Listed: minimum direct gap and electron affinity of 14 films that contain chlorine. All values were calculated with PBE in Quantum ESPRESSO 7.5. Relaxation of the structures had been done with PBEsol in advance.

```
crystal           crystal structure                              film  minimum direct gap (eV)  electron affinity (eV)
Na4H2ClF(11-20)                   –             7 Å, F at the surface                    2.880                    1.13
NaCl(001)                 rock salt                             8.4 Å                    5.077                    1.63
Na4H2BrCl(11-20)                  –            7 Å, Br at the surface                    3.386                    1.72
LiCl(001)                 rock salt                            12.8 Å                    5.964                    1.12
Na4H2ICl(11-20)                   –             7 Å, I at the surface                    3.442                    1.99
GeSnPCl(11-20)                  R3m                             7.8 Å                    0.553                    4.15
NaClO3(001)                  P2_1/m                            18.7 Å                    5.077                    1.67
Cu2BrCl(010)                 Pmc2_1                            19.9 Å                    0.857                    4.13
Sr4H7Cl(001)                      –           14 Å, Cl at the surface                    3.513                    2.33
Si3Cl(111)                        –  9 Å, H-capped, Cl at the surface                    1.540                    4.77
LiAgCl2(10-10)                 R-3m                             4.3 Å                    1.534                    3.71
CsCl(001)                 rock salt                             3.5 Å                    4.433                    1.23
Na2HCl(11-20)                     –            7 Å, Cl at the surface                    3.356                    1.50
CuCl(11-20)                wurtzite                             7.4 Å                    1.400                    3.89
```

Minimum direct gap: maximum for LiCl(001) (5.964 eV), minimum for GeSnPCl(11-20) (0.553 eV). A tendency is seen for the electron affinity to be smaller in crystals whose minimum direct gap is larger. Against the tendency, the electron affinity of NaClO3(001) is larger than that of Na4H2ClF(11-20) (1.67 eV against 1.13 eV), although NaClO3(001) has the larger minimum direct gap (5.077 eV against 2.880 eV). A further exception is found for Sr4H7Cl(001) and Na2HCl(11-20): Sr4H7Cl(001) has the larger minimum direct gap (3.513 eV against 3.356 eV), yet its electron affinity is larger than that of Na2HCl(11-20) (2.33 eV against 1.50 eV).